# Films with (11-20) faces, calculated work function and density of states near the Fermi level

The work function and density of states near the Fermi level of 10 films with (11-20) faces were calculated with PBEsol in CP2K and are listed below. Before these calculations, the structures had been relaxed with PBE.

\begin{tabular}{lrrrr}
\hline
crystal & crystal structure & film & work function (eV) & DOS within 0.2 eV of the Fermi level (states/eV per atom) \\
\hline
AlCuTe2(11-20) & R-3m & 6.0 Å & 4.506 & 0.4 \\
WMoN2(11-20) & P3m1 & 7.3 Å & 4.376 & 0.5 \\
Ga3CoCu(11-20) & P3m1 & 8.2 Å & 4.788 & 0.5 \\
HfVWC3(11-20) & P3m1 & 4.7 Å & 4.209 & 0.5 \\
Ta6C2N(11-20) & P312 & 10.8 Å & 3.730 & 0.6 \\
NbN(11-20) & WC type & 5.9 Å & 4.076 & 0.6 \\
HfNbAlC(11-20) & P-3m1 & 8.0 Å & 3.443 & 0.7 \\
Mo2N(11-20) & R-3m & 5.8 Å & 4.133 & 0.7 \\
AlRuW(11-20) & P3m1 & 4.2 Å & 4.107 & 1.0 \\
IrRu(11-20) & WC type & 5.5 Å & 4.872 & 1.6 \\
\hline
\end{tabular}

The work function is largest for IrRu(11-20) (4.872 eV) and smallest for HfNbAlC(11-20) (3.443 eV). Density of states near the Fermi level and work function appear unrelated in these data.